### Tin-doped crystals: maximum gap near the Fermi level, change in volume per atom and substitution energy

Listed below are the maximum gap near the Fermi level, change in volume per atom and substitution energy of 12 tin-doped crystals, as calculated with r2SCAN in VASP.

```
crystal      crystal structure                      defect  max. gap near the Fermi level (eV)  change in volume (%)  substitution energy (eV)
AlGaCu2O4                P-3m1  Sn-doped, cell of 32 atoms                                 1.0                  4.07                     3.423
CrSi2                   P6_422  Sn-doped, cell of 27 atoms                                 0.5                  3.42                     2.793
MgZnO2                    P3m1  Sn-doped, cell of 36 atoms                                 1.5                  2.93                     2.251
Mg2Ge             antifluorite  Sn-doped, cell of 48 atoms                                 0.4                  1.20                     0.448
La2Ti2O7                 Fd-3m  Sn-doped, cell of 44 atoms                                 3.4                  1.10                     4.345
Al2GaIn2Sb5               Imm2  Sn-doped, cell of 30 atoms                                 0.5                  1.09                     1.130
Bi2TeO2                 I4/mmm  Sn-doped, cell of 25 atoms                                 0.3                  0.82                     0.183
InAlN2                    P3m1  Sn-doped, cell of 36 atoms                                 0.5                  0.47                     1.254
YSc4InN6                    Cm  Sn-doped, cell of 24 atoms                                 1.3                  0.41                     5.644
InTlSe2                 I4/mcm  Sn-doped, cell of 32 atoms                                 0.7                  0.27                     1.405
CaMg2Bi2                 P-3m1  Sn-doped, cell of 30 atoms                                 1.0                 -0.43                     1.098
Y3InN4                    R-3m  Sn-doped, cell of 32 atoms                                 0.8                 -1.06                     5.251
```

On the whole, maximum gap near the Fermi level follows substitution energy: where the substitution energy is higher, the maximum gap near the Fermi level tends to be larger. For Sn-doped CrSi2 and Sn-doped CaMg2Bi2 the tendency is reversed: substitution energy 2.793 eV against 1.098 eV, maximum gap near the Fermi level 0.5 eV against 1.0 eV, so Sn-doped CrSi2 has the higher substitution energy but the smaller maximum gap near the Fermi level. With a substitution energy of 5.251 eV against 2.251 eV for Sn-doped MgZnO2, Sn-doped Y3InN4 has the higher substitution energy of the two. Here too the tendency fails, since the maximum gap near the Fermi level of Sn-doped Y3InN4 (0.8 eV) is smaller than that of Sn-doped MgZnO2 (1.5 eV). A mean substitution energy of 4.050 eV is found for the 3 crystals that contain nitrogen, and one of 1.897 eV for all others. At the top end of the substitution energy range stands Sn-doped YSc4InN6 with 5.644 eV. The bottom end is Sn-doped Bi2TeO2 with 0.183 eV. Neutral defects only are considered here. Their energies count atoms as exchanged with the pure elements.